Comparing work function and mean nearest-neighbour distance across films that contain gallium

For 17 films that contain gallium, we worked out the work function and mean nearest-neighbour distance. The method was r2SCAN, and the program was the unnamed code. The table shows the values.

| crystal | crystal structure | film | work function (eV) | mean nearest-neighbour distance (Å) |
|---|---|---|---|---|
| Ti2Ga(10-10) | – | 8 Å, Ga at the surface | 3.867 | 2.5922 |
| Al2GaNi3Cu3(110) | – | 12 Å, Ga at the surface | 4.837 | 2.4256 |
| Hf2GaCd(110) | – | 9 Å, Ga at the surface | 3.861 | 2.9577 |
| CaGaPt(010) | Pnma | 8.8 Å | 3.564 | 2.6567 |
| GaNiPdAs(010) | Pmn2_1 | 5.6 Å | 5.057 | 2.4065 |
| GaInP2(11-20) | R-3m | 3.7 Å | 4.772 | 2.3604 |
| GaCuO2(10-10) | R-3m | 6.0 Å | 5.998 | 1.8297 |
| Ti4GaTl(10-10) | – | 8 Å, Tl at the surface | 4.202 | 2.5786 |
| Ga3InPt2(001) | – | 8 Å, In at the surface | 4.175 | 2.5973 |
| GaIn(110) | CsCl type | 7.5 Å | 4.137 | 3.0466 |
| Ga5Bi3As2(110) | – | 11 Å, As at the surface | 4.552 | 2.5980 |
| Ti3Ga(0001) | P6_3/mmc | 16.1 Å | 4.128 | 2.7834 |
| CaGaIn(10-10) | – | 8 Å, In at the surface | 4.357 | 2.9213 |
| Al4GaCo5(110) | P4/mmm | 6.0 Å | 4.877 | 2.4135 |
| GaNi2As(100) | Pmn2_1 | 10.4 Å | 4.754 | 2.3138 |
| GaInN2(010) | R-3m | 6.4 Å | 4.758 | 2.0042 |
| Ga2In7Ru3(100) | – | 10 Å, Ga at the surface | 4.326 | 2.6058 |

In most cases, a larger work function goes with a smaller mean nearest-neighbour distance. There may be exceptions. Compare CaGaIn(10-10) with Ti2Ga(10-10). The work function is larger for CaGaIn(10-10) (4.357 eV) than for Ti2Ga(10-10) (3.867 eV). But the mean nearest-neighbour distance of CaGaIn(10-10) (2.9213 Å) is larger than that of Ti2Ga(10-10) (2.5922 Å). One more exception is GaIn(110) compared with CaGaPt(010). Its work function is larger, 4.137 eV against 3.564 eV. Its mean nearest-neighbour distance is larger, 3.0466 Å against 2.6567 Å. 3 crystals in the table contain titanium. Their mean work function is 4.066 eV. The other crystals have a mean work function of 4.573 eV. The work function is largest for GaCuO2(10-10), at 5.998 eV. It is smallest for CaGaPt(010), at 3.564 eV.